A table of films with (110) faces that contain tin with their surface energy and mean nearest-neighbour distance

We consider 11 films with (110) faces that contain tin. Their surface energy and mean nearest-neighbour distance, given in the table, are results of PBEsol calculations carried out in VASP 6.6.1.

| crystal | crystal structure | film | surface energy (J/m²) | mean nearest-neighbour distance (Å) |
|---|---|---|---|---|
| PbSnS2(110) | P4/mmm | 5.9 Å | 0.13 | 2.5952 |
| Sn7Se5S2(110) | C2/m | 8.1 Å | 0.35 | 2.6768 |
| TiSnS4(110) | Imma | 7.5 Å | 0.36 | 2.3822 |
| SnSe(110) | rock salt | 14.7 Å | 0.44 | 2.8642 |
| Li2SnPb(110) | Heusler | 5.0 Å | 0.50 | 2.9470 |
| ZnSnAs2(110) | I-42d | 4.1 Å | 0.55 | 2.4645 |
| AuSn4(110) | Ccce | 11.5 Å | 0.57 | 2.7969 |
| SnAs(110) | rock salt | 10.1 Å | 0.70 | 2.7858 |
| Ni2AuSn(110) | Heusler | 4.3 Å | 1.27 | 2.5778 |
| ScAuSn(110) | half-Heusler | 4.5 Å | 1.31 | 2.6870 |
| TiNiSn(110) | half-Heusler | 6.2 Å | 2.09 | 2.4840 |

The mean nearest-neighbour distance ranges from 2.3822 Å for TiSnS4(110) to 2.9470 Å for Li2SnPb(110). In this table, the mean nearest-neighbour distance and the surface energy show no clear relation to each other.